The table below lists the minimum direct gap, ionisation energy and electron affinity of 8 films that contain tellurium, as calculated with rev-vdW-DF2 in VASP 6.6.1. The atomic positions and cell shapes had been optimized beforehand with PBE.

```
crystal          crystal structure                     film  minimum direct gap (eV)  ionisation energy (eV)  electron affinity (eV)
Ge2SnTe3(11-20)                  –  13 Å, Sn at the surface                     0.26                    4.29                    4.13
Ge2PbTe3(11-20)                  –  13 Å, Pb at the surface                     0.55                    4.34                    3.90
CdGe2Te3(11-20)                  –  13 Å, Cd at the surface                     0.92                    4.90                    4.48
GeTe(11-20)                      –  13 Å, Ge at the surface                     0.76                    4.96                    4.31
ZnTe(11-20)               wurtzite                    8.7 Å                     1.88                    5.53                    3.66
ZnCd2Te3(11-20)               P3m1                    4.6 Å                     1.89                    5.58                    3.69
LiInTe2(110)                 I-42d                    6.9 Å                     1.56                    5.62                    4.06
Si5Te2O8(001)                    –   9 Å, Te at the surface                     1.58                    5.75                    4.26
```

A higher ionisation energy is usually accompanied by a larger minimum direct gap in this table. Not every pair follows the trend. LiInTe2(110), whose ionisation energy is higher than that of ZnTe(11-20) (5.62 eV versus 5.53 eV), has a minimum direct gap of 1.56 eV, which is smaller than the 1.88 eV found for ZnTe(11-20). At the upper end of the range of minimum direct gaps stands ZnCd2Te3(11-20) with 1.89 eV, and at the lower end Ge2SnTe3(11-20) with 0.26 eV.